## Table of density of states near the Fermi level and volume per atom for crystals of three elements

This table gives calculated density of states near the Fermi level and volume per atom for 11 crystals of three elements. The calculations used PBEsol and were run in GPAW.

| crystal | DOS within 0.2 eV of the Fermi level (states/eV per atom) | volume per atom (Å³) |
|---|---|---|
| CaCuO2 (P4/mmm) | 0.176 | 11.578 |
| HfSnSe4 (Cmmm) | 0.183 | 26.287 |
| NiIrGe2 (Pmc2_1) | 0.312 | 14.291 |
| ZnCuS2 (C2/m) | 0.323 | 16.155 |
| CaMoO3 (cubic perovskite) | 0.348 | 11.950 |
| W2Si3C5 (P3m1) | 0.352 | 11.303 |
| TiMo2N3 (P-6m2) | 0.366 | 9.733 |
| Ta2AlGa (Pmmm) | 0.387 | 16.289 |
| Pd4Bi3Sb (P-6m2) | 0.495 | 21.626 |
| VWSe4 (Cmmm) | 0.787 | 20.308 |
| LiRu3Si2 (P6/mmm) | 1.057 | 15.397 |

The volume per atom and the density of states near the Fermi level of these crystals show no evident connection.